For 13 crystals of space group Imm2, we calculated the bulk modulus, density and volume per atom with MACE-MPA-0, using MACE, and gathered the results in the table. The mean atomic mass is simply worked out from the formula, not calculated like the other properties.

| crystal | bulk modulus (GPa) | mean atomic mass (u) | density (g/cm³) | volume per atom (Å³) |
|---|---|---|---|---|
| ZrHfTiN3 | 258 | 59.93 | 8.8 | 11.27 |
| Fe3NiB4 | 241 | 33.68 | 7.2 | 7.80 |
| LiLaRu2O6 | 152 | 44.40 | 6.3 | 11.66 |
| Zn3CdSn2O8 | 135 | 48.14 | 6.3 | 12.74 |
| CdCu3Sn2O8 | 105 | 47.75 | 6.2 | 12.74 |
| GaIn2BiSb2 | 40 | 125.31 | 6.0 | 34.91 |
| MgZn3CoO5 | 161 | 35.94 | 5.9 | 10.09 |
| Cd4HgTe5 | 34 | 128.82 | 5.8 | 36.86 |
| V4GeSnC4 | 127 | 44.32 | 5.2 | 14.04 |
| V2SiSnO8 | 225 | 31.39 | 5.1 | 10.31 |
| Al2Ga2InSb5 | 49 | 91.70 | 4.9 | 30.99 |
| Mg3ZnCoO5 | 151 | 27.72 | 4.7 | 9.90 |
| MgZn2Se3 | 52 | 65.33 | 4.4 | 24.86 |

- Crystals with a higher bulk modulus tend to have a smaller volume per atom, though not in every case.
- Compare ZrHfTiN3 with Mg3ZnCoO5. ZrHfTiN3 has a higher bulk modulus, 258 GPa against 151 GPa, and still its volume per atom, at 11.27 Å³, is larger than that of Mg3ZnCoO5, at 9.90 Å³.
- ZrHfTiN3 has the highest bulk modulus in the table, at 258 GPa, and Cd4HgTe5 the lowest, at 34 GPa.